### Volume per atom and density for crystals of space group P-3m1

This table holds volume per atom and density of 6 crystals of space group P-3m1. None of it is measured. I calculated everything with LDA in the unnamed plane-wave code. I took the mean atomic mass from the formula, not from the calculations.

| crystal | volume per atom (Å³) | density (g/cm³) | mean atomic mass (u) |
|---|---|---|---|
| NiO2 | 9.27 | 5.416 | 30.23 |
| Al2O3 | 11.18 | 3.029 | 20.39 |
| K2TiF6 | 13.14 | 3.371 | 26.67 |
| La2O3 | 15.75 | 6.870 | 65.16 |
| In2O | 19.48 | 6.981 | 81.88 |
| Cs3Bi2Br9 | 35.01 | 5.204 | 109.70 |

Crystals with a higher density mostly have a higher mean atomic mass too. One exception: La2O3 has a higher density than Cs3Bi2Br9, 6.870 g/cm³ against 5.204 g/cm³, but its mean atomic mass is lower, 65.16 u against 109.70 u. I note that Cs3Bi2Br9 has the heavier atoms and still the lower density. The reason is the space per atom, 35.01 Å³ for Cs3Bi2Br9 compared with 15.75 Å³ for La2O3. The density ranges from 3.029 g/cm³ for Al2O3 to 6.981 g/cm³ for In2O. I expect the LDA densities to be slightly high, since LDA usually gives volumes a bit smaller than measured.